The following table gives calculated density and formation energy for 10 crystals that contain hydrogen. The calculations used PET-OMat-S as implemented in UPET.

```
crystal                    density (g/cm³)  formation energy (eV/atom)
SrGaGeH (P3m1)                        4.90                     -0.4800
SrGa2H2 (P-3m1)                       4.80                     -0.4111
BaCuH3 (cubic perovskite)             5.55                     -0.2838
ThCu2H2 (P6/mmm)                      9.95                     -0.2732
ScCoH2 (Pmmm)                         4.69                     -0.2237
BaLiTiH6 (F-43m)                      2.62                     -0.2157
AlH3 (Fd-3m)                          1.07                     -0.0376
VHI (P6_3/mmc)                        4.23                      0.0748
LiTiPbH6 (P4/nmm)                     4.25                      0.1091
LiTiPbH6 (P4_2/mmc)                   4.25                      0.1215
```

Crystals with a higher density generally have a lower formation energy. LiTiPbH6 (P4_2/mmc) has a higher density than AlH3 (4.25 g/cm³ against 1.07 g/cm³), yet its formation energy is higher, at 0.1215 eV/atom against -0.0376 eV/atom.

Another counterexample is LiTiPbH6 (P4/nmm), whose density is higher than that of BaLiTiH6 (4.25 g/cm³ against 2.62 g/cm³), while its formation energy, at 0.1091 eV/atom, is higher than the -0.2157 eV/atom of BaLiTiH6. The density is highest for ThCu2H2, with 9.95 g/cm³, and lowest for AlH3, with 1.07 g/cm³.